Each row gives the distance to the site's neighbours, maximum gap near the Fermi level and change in volume per atom of one of 8 point defects in crystals that contain indium, as calculated with PBEsol in GPAW.

| crystal | crystal structure | defect | mean distance to neighbours (Å) | max. gap near the Fermi level (eV) | change in volume (%) |
|---|---|---|---|---|---|
| GaIn3S6 | R3 | Hg-doped, cell of 30 atoms | 2.7005 | 0.28 | 0.3 |
| AlInAs2 | P-4m2 | 12.5% Sn | 2.6700 | 0.49 | 1.0 |
| InS | Pnnm | 6.25% Cd | 2.6331 | 0.46 | −2.7 |
| Al3Ga2InAs6 | Cm | Cd-doped, cell of 24 atoms | 2.5906 | 0.58 | 1.2 |
| AlInP2 | P-4m2 | 10% Sn | 2.5368 | 1.41 | 0.0 |
| LiIn2CuSe4 | I-4 | 25% Ti | 2.4582 | 0.75 | −1.8 |
| AlInAsP | R3m | Zn-doped, −1.5% biaxial strain in the (0001) plane, cell of 28 atoms | 2.3908 | 0.77 | −0.5 |
| AlInO3 | R3m | 14.3% Ge | 1.9840 | 1.98 | −0.9 |

The largest maximum gap near the Fermi level in the table belongs to AlInO3 with 14.3% Ge (1.98 eV), the smallest to Hg-doped GaIn3S6 (0.28 eV). As a rule, a larger maximum gap near the Fermi level goes with a smaller distance to the site's neighbours, though not in every case.

Compare AlInAs2 with 12.5% Sn with InS with 6.25% Cd: maximum gap near the Fermi level 0.49 eV against 0.46 eV, distance to the site's neighbours 2.6700 Å against 2.6331 Å. The maximum gap near the Fermi level of AlInAs2 with 12.5% Sn is larger, yet its distance to the site's neighbours is larger. Averaged over the 5 crystals that contain aluminium, the maximum gap near the Fermi level is 1.05 eV. For the remaining crystals it is 0.50 eV.